The table covers 14 point defects in crystals that contain tin. Each row gives distance to the site's neighbours and maximum gap near the Fermi level as calculated with r2SCAN+D3(BJ)-ATM, using the unnamed plane-wave code.

```
crystal,crystal structure,defect,mean distance to neighbours (Å),max. gap near the Fermi level (eV)
TiSn3O8,C222,11.1% Sb,2.021,3.06
GeSnO4,Cmmm,"V-doped, cell of 24 atoms",1.943,1.24
Ge2SnO6,C2,"Ta-doped, cell of 36 atoms",1.848,3.37
Cu2ZnSnSe4,I-4,"Mg-doped, cell of 40 atoms",2.544,0.26
CdAg2SnSeS3,Cm,"Zn-doped, cell of 32 atoms",2.382,0.47
CdSnO3,Pnma,12.5% Bi,2.178,1.16
ThPtSn,half-Heusler,"Hf-doped, cell of 24 atoms",2.747,0.80
Sn2O3,–,"P-doped, sheet, cell of 30 atoms",1.760,1.66
SnSeS,P-3m1,"Cl-doped, −0.8% biaxial strain in the (0001) plane, cell of 24 atoms",2.756,0.81
SnO2,P4_2/mnm,"Ti-doped, cell of 24 atoms",1.982,2.38
ZnSnP2,I-42d,25% Te,2.812,0.21
Ca3SnO,Pm-3m,25% Bi,3.428,0.27
Si7SnC8,F-43m,3.12% As,2.246,1.44
SnS2,CdI2 type,"Hf-doped, cell of 27 atoms",2.567,1.49
```

- Ca3SnO with 25% Bi has the largest distance to the site's neighbours in the table, 3.428 Å, and P-doped Sn2O3 the smallest, 1.760 Å.
- On the whole, the maximum gap near the Fermi level falls as the distance to the site's neighbours rises: where the distance to the site's neighbours is larger, the maximum gap near the Fermi level tends to be smaller.
- Against this tendency, Cl-doped SnSeS has a larger distance to the site's neighbours than Mg-doped Cu2ZnSnSe4 (2.756 Å against 2.544 Å) and yet a larger maximum gap near the Fermi level (0.81 eV against 0.26 eV).
- Averaged over the crystals that contain oxygen, 7 in all, the distance to the site's neighbours is 2.166 Å. For the rest it is 2.579 Å.